**Crystals of space group R3: minimum direct gap and effective hole mass**

Calculations with PBE in VASP gave the minimum direct gap and effective hole mass of the 10 crystals of space group R3 listed here. Some of these crystals exist only on paper, and calculations of this kind did not establish whether all of them can be made.

```json
[
  {"crystal": "La5AlO9", "minimum direct gap (eV)": 3.92, "hole mass (mₑ)": 5.7},
  {"crystal": "LiTa2HO6", "minimum direct gap (eV)": 3.61, "hole mass (mₑ)": 2.3},
  {"crystal": "MgSi2GeO6", "minimum direct gap (eV)": 3.65, "hole mass (mₑ)": 1.7},
  {"crystal": "HfTiCd2O6", "minimum direct gap (eV)": 2.38, "hole mass (mₑ)": 1.5},
  {"crystal": "Ag5AuCl6", "minimum direct gap (eV)": 1.03, "hole mass (mₑ)": 1.0},
  {"crystal": "Mg2ZrHfS6", "minimum direct gap (eV)": 2.01, "hole mass (mₑ)": 0.6},
  {"crystal": "Sc5AlN6", "minimum direct gap (eV)": 1.82, "hole mass (mₑ)": 0.4},
  {"crystal": "Ga5InN6", "minimum direct gap (eV)": 1.20, "hole mass (mₑ)": 0.4},
  {"crystal": "ZnCd5Se6", "minimum direct gap (eV)": 0.60, "hole mass (mₑ)": 0.2},
  {"crystal": "AlGa5As6", "minimum direct gap (eV)": 0.39, "hole mass (mₑ)": 0.1}
]
```

- Crystals with a larger minimum direct gap mostly had a larger effective hole mass as well.
- Against this tendency, the effective hole mass of Sc5AlN6 (0.4 mₑ) was smaller than that of Ag5AuCl6 (1.0 mₑ), even though its minimum direct gap was larger (1.82 eV against 1.03 eV).
- The mean minimum direct gap was 3.39 eV for the 4 crystals that contain oxygen, and 1.18 eV for the rest.
- La5AlO9 had the largest minimum direct gap in the table (3.92 eV), and AlGa5As6 had the smallest minimum direct gap (0.39 eV).